**Band gaps of crystals of space group Pm that contain antimony from calculation**

Calculations with r2SCAN in GPAW supply the band gaps of 13 crystals of space group Pm that contain antimony, and the table collects the results. Before these calculations, the crystal structures had been relaxed with a different method, namely PBE. While the other values are calculated, the mean atomic mass simply follows from the chemical formula of each crystal.

```
crystal       mean atomic mass (u)  band gap (eV)
Al10SbAsP8                      36           0.70
AlGaSb2N4                       50           0.69
Al4SbAs2P                       51           1.09
Ga10SbAsP8                      57           0.70
Al4Sb2AsP                       57           1.00
Al3Ga3Sb2As4                    69           0.26
Ga4Sb2AsP                       79           0.23
In10SbAsP8                      80           0.00
Ga3In3SbAs5                     87           0.00
Al2GaInSb4                      91           0.41
In4Sb2AsP                      101           0.00
Ga3InSb4                       101           0.00
AlIn3Sb3As                     101           0.00
```

Going down a group for one element while keeping the rest fixed, as in Al4Sb2AsP 1.00 eV, Ga4Sb2AsP 0.23 eV, In4Sb2AsP 0.00 eV, the band gap decreases steadily. The table suggests that the band gap runs against the mean atomic mass, so that a higher mean atomic mass generally goes along with a smaller band gap. A counterexample is provided by Al4Sb2AsP, whose mean atomic mass of 57 u is higher than the 50 u of AlGaSb2N4, while its band gap (1.00 eV) is nevertheless larger than the 0.69 eV of AlGaSb2N4. A mean band gap of 0.07 eV is found for the 6 crystals that contain indium, against 0.67 eV for all the rest. It should be kept in mind that such calculations say nothing about whether every one of these crystals can be made. Some of them are known only on paper.